The table lists the effective hole mass, transverse speed of sound and elastic constant C12 of 7 crystals that contain scandium. All values were calculated with PBE in the unnamed code.

<table>
<tr><th>crystal</th><th>hole mass (mₑ)</th><th>transverse speed of sound (km/s)</th><th>C12 (GPa)</th></tr>
<tr><td>ScZnTlO4 (R3m)</td><td>1.384</td><td>2.554</td><td>125</td></tr>
<tr><td>YScAlBiO6 (R3)</td><td>3.450</td><td>3.207</td><td>135</td></tr>
<tr><td>ScBS3 (R-3c)</td><td>0.572</td><td>3.554</td><td>60</td></tr>
<tr><td>ScInN2 (R-3m)</td><td>0.422</td><td>3.969</td><td>104</td></tr>
<tr><td>Sc3In2N5 (R-3m)</td><td>0.419</td><td>4.264</td><td>104</td></tr>
<tr><td>Sc3AlInN5 (R3m)</td><td>0.610</td><td>4.816</td><td>122</td></tr>
<tr><td>Sc3AlGaN5 (R3m)</td><td>0.659</td><td>5.023</td><td>124</td></tr>
</table>

A higher elastic constant C12 usually goes with a larger effective hole mass here. This is a tendency, not a strict rule. Compare Sc3In2N5 with ScBS3. The elastic constant C12 of Sc3In2N5 is higher, at 104 GPa versus 60 GPa. Its effective hole mass, at 0.419 mₑ versus 0.572 mₑ, is smaller all the same.

The 4 crystals that contain nitrogen have a mean effective hole mass of 0.527 mₑ. The others have a mean of 1.802 mₑ. The effective hole mass is largest for YScAlBiO6, with 3.450 mₑ. It is smallest for Sc3In2N5, with 0.419 mₑ.